The values in the table were obtained from PET-MAD-S 1.6 calculations in UPET and cover the substitution energy and change in volume per atom of 18 bismuth-doped crystals.

```
crystal,crystal structure,defect,substitution energy (eV),change in volume (%)
CdPbS2,R-3m,"Bi-doped, cell of 28 atoms",0.8,-0.3
Au2Pb,cubic Laves,"Bi-doped, cell of 24 atoms",0.1,0.0
In2TeC,R3m,"Bi-doped, cell of 28 atoms",1.4,0.1
CdTe,C2,"Bi-doped, −1.5% biaxial strain in the (10-10) plane, cell of 24 atoms",1.3,0.6
HfTiNi2Sn2,Pmn2_1,"Bi-doped, cell of 24 atoms",0.8,0.7
Si3Ge3SnC,Pmm2,"Bi-doped, cell of 32 atoms",0.8,0.9
Ga3SbAsP,P3m1,"Bi-doped, cell of 24 atoms",0.7,0.9
SrGaGeH,P3m1,"Bi-doped, cell of 36 atoms",4.3,1.3
SiGe2Sn3,P3m1,"Bi-doped, cell of 24 atoms",0.6,1.5
InCuSe2,I-42d,"Bi-doped, cell of 32 atoms",1.6,1.6
Sn2Pb3SeS4,Cm,"Bi-doped, cell of 30 atoms",0.4,1.7
Si2Ge3C,Cm,"Bi-doped, cell of 36 atoms",1.9,2.2
MgHf2IN3,P4/mmm,"Bi-doped, cell of 28 atoms",6.9,2.6
SnPb2TeS2,P3m1,"Bi-doped, cell of 24 atoms",2.1,2.9
TiC,rock salt,"Bi-doped, cell of 32 atoms",8.3,3.0
TiTaNb2N4,P3m1,"Bi-doped, cell of 32 atoms",7.2,3.4
WSiGe,Amm2,"Bi-doped, cell of 24 atoms",3.0,3.7
TaSiC2,P6_3mc,"Bi-doped, cell of 32 atoms",4.3,4.0
```

Crystals with a higher substitution energy mostly had a larger change in volume per atom as well. Against this tendency, Bi-doped In2TeC had a higher substitution energy than Bi-doped Sn2Pb3SeS4 (1.4 eV against 0.4 eV) but a change in volume per atom that was smaller (0.1 % against 1.7 %). Among the crystals in the table, 3 contain titanium. Their mean substitution energy came to 5.4 eV, while the remaining crystals averaged 2.0 eV.